## Calculated maximum zone-centre phonon frequency without LO shift, density and minimum optical phonon frequency of crystals that contain tungsten

The values below are maximum zone-centre phonon frequency without LO shift, density and minimum optical phonon frequency of 8 crystals that contain tungsten, computed with vdW-DF-cx as implemented in SIESTA 5.4.2.

```
crystal	structure	max. phonon at Γ, no LO shift (cm⁻¹)	density (g/cm³)	min. optical phonon at Γ (cm⁻¹)
HfWN2	P-6m2	580	14.98	103.13
WMo	Cmme	260	14.79	106.44
InWO4	Cmmm	782	8.16	71.39
WMoSe4	P-6m2	346	7.96	33.15
WO3	P6/mmm	979	6.35	-272.83
WSe3	P6/mmm	265	5.37	-84.55
WSnO5	I4mm	1018	4.79	-172.18
WS3	P6/mmm	467	4.22	-103.23
```

Of all entries, HfWN2 has the highest density, 14.98 g/cm³, and WS3 the lowest, 4.22 g/cm³. Where the minimum optical phonon frequency is higher, the density is usually higher too. Against this tendency, WS3 combines a higher minimum optical phonon frequency than WO3 (−103.23 cm⁻¹ against −272.83 cm⁻¹) with a density that is lower (4.22 g/cm³ against 6.35 g/cm³). Imaginary frequencies are reported here as negative values. A structure with at least one of them is not stable in the form that was calculated.